### Point defects in crystals that contain platinum: change in volume per atom, distance to the site's neighbours and substitution energy

These are calculated values, not measured ones: change in volume per atom, distance to the site's neighbours and substitution energy for 11 point defects in crystals that contain platinum, computed with PET-OMAD-S using UPET.

```
crystal  crystal structure                      defect  change in volume (%)  mean distance to neighbours (Å)  substitution energy (eV)
PtTe2            CdI2 type  As-doped, cell of 27 atoms                 -1.45                            2.562                     0.315
In2Pt         antifluorite  Al-doped, cell of 24 atoms                 -1.21                            2.637                    -0.364
PdPtTe4              P-3m1  Se-doped, cell of 24 atoms                 -0.90                            2.583                     0.123
Pt2SiGe             Pmn2_1  Al-doped, cell of 32 atoms                 -0.35                            2.648                    -1.018
AlPt                 P2_13  Zn-doped, cell of 32 atoms                 -0.09                            2.639                     1.014
PtBiSb                  R3  In-doped, cell of 24 atoms                  0.13                            2.769                     0.467
InPt7                Fm-3m  Hg-doped, cell of 32 atoms                  0.13                            2.808                     1.398
LaPtSb        half-Heusler  Sn-doped, cell of 24 atoms                  0.14                            2.911                     0.446
Al2Pt         antifluorite  Cd-doped, cell of 24 atoms                  1.54                            2.664                     1.321
LiPdPt6             P4/mmm  Cd-doped, cell of 32 atoms                  1.69                            2.775                     0.977
CdPt5As             P4/mmm  Pb-doped, cell of 28 atoms                  2.65                            2.669                     1.744
```

There is a tendency for the distance to the site's neighbours to be larger where the change in volume per atom is larger. An exception to this is Pb-doped CdPt5As compared with Hg-doped InPt7. Its change in volume per atom is larger (2.65 % against 0.13 %), and still its distance to the site's neighbours (2.669 Å) is smaller than that of Hg-doped InPt7 (2.808 Å). The change in volume per atom ranges from -1.45 % for As-doped PtTe2 up to 2.65 % for Pb-doped CdPt5As. The defect energies are for neutral defects, with atoms exchanged against the pure elements.